What follows is a table of 8 point defects in crystals that contain niobium, each given with its distance to the site's neighbours, change in volume per atom and density of states near the Fermi level. None of these figures was measured: they come from calculations with SCAN, carried out in VASP.

```
crystal     crystal structure                      defect  mean distance to neighbours (Å)  change in volume (%)  DOS within 0.4 eV of the Fermi level (states/eV per atom)
TaNbCN                   P3m1                       25% P                           2.3566                  5.74                                                        0.4
TaNbN2                  P-3m1                       25% S                           2.5109                  9.65                                                        0.4
Ta3Nb2                   C2/m  Pb-doped, cell of 25 atoms                           2.9599                  1.20                                                        1.0
Nb3Al                   Pm-3n                      25% Mg                           2.9683                  1.29                                                        1.2
Nb2PN                P6_3/mmc                    12.5% Se                           2.7261                  1.04                                                        0.5
ZrTi3Nb2N6             P4/mmm                     16.7% C                           2.1579                  0.72                                                        0.4
Nb4O5                P4_2/nmc                       10% N                           2.1328                 -0.37                                                        0.4
Nb4NiSi                P4/mcc  Pt-doped, cell of 24 atoms                           2.6454                  1.59                                                        0.8
```

The distance to the site's neighbours ranges from 2.1328 Å for Nb4O5 with 10% N to 2.9683 Å for Nb3Al with 25% Mg. Broadly speaking, density of states near the Fermi level and distance to the site's neighbours increase together in this table. The trend fails for Pt-doped Nb4NiSi against Nb2PN with 12.5% Se: Pt-doped Nb4NiSi leads in density of states near the Fermi level (0.8 states/eV per atom against 0.5 states/eV per atom), but its distance to the site's neighbours is smaller (2.6454 Å against 2.7261 Å).